### Films with (110) faces and their minimum direct gap and surface energy relative to the bulk and H2

Table entries give the minimum direct gap and surface energy relative to the bulk and H2 for 12 films with (110) faces. These values come from PBE calculations carried out in GPAW.

```
crystal       crystal structure              film  minimum direct gap (eV)  surface energy against bulk and H2 (J/m²)
Sn(110)                 diamond   4.7 Å, H-capped                      1.4                                      0.437
Ge5Sn(110)                 C2/m   7.9 Å, H-capped                      1.3                                      0.434
GeSn(110)           zinc blende   6.6 Å, H-capped                      1.0                                      0.416
Ge(110)                    Ia-3   7.5 Å, H-capped                      0.5                                      0.397
SiGe2Sn(110)              I-42d   6.3 Å, H-capped                      1.5                                      0.327
SiSn(110)           zinc blende   6.4 Å, H-capped                      1.5                                      0.280
SiGe(110)           zinc blende  13.9 Å, H-capped                      1.0                                      0.238
Si2Sn(110)                 Imma   7.7 Å, H-capped                      1.9                                      0.149
Si(110)                 diamond   3.9 Å, H-capped                      2.1                                      0.129
SiC(110)            zinc blende   7.7 Å, H-capped                      2.2                                     −0.093
SnC(110)            zinc blende   9.0 Å, H-capped                      1.7                                     −0.239
C(110)                  diamond  16.4 Å, H-capped                      2.0                                     −0.807
```

The surface energy relative to the bulk and H2 ranges from −0.807 J/m² for C(110) to 0.437 J/m² for Sn(110). The table shows a tendency for the surface energy relative to the bulk and H2 to decrease as the minimum direct gap increases.

The tendency does not hold for Sn(110) and Ge(110): Sn(110) has the larger minimum direct gap, 1.4 eV against 0.5 eV, but a higher surface energy relative to the bulk and H2, 0.437 J/m² against 0.397 J/m². SiGe2Sn(110) and SiGe(110) form a second exception. SiGe2Sn(110) has the larger minimum direct gap of the two, at 1.5 eV against 1.0 eV. Its surface energy relative to the bulk and H2, however, is higher than that of SiGe(110), at 0.327 J/m² against 0.238 J/m². A mean surface energy relative to the bulk and H2 of −0.380 J/m² is found for the 3 crystals that contain carbon. The rest of the table gives a mean of 0.312 J/m².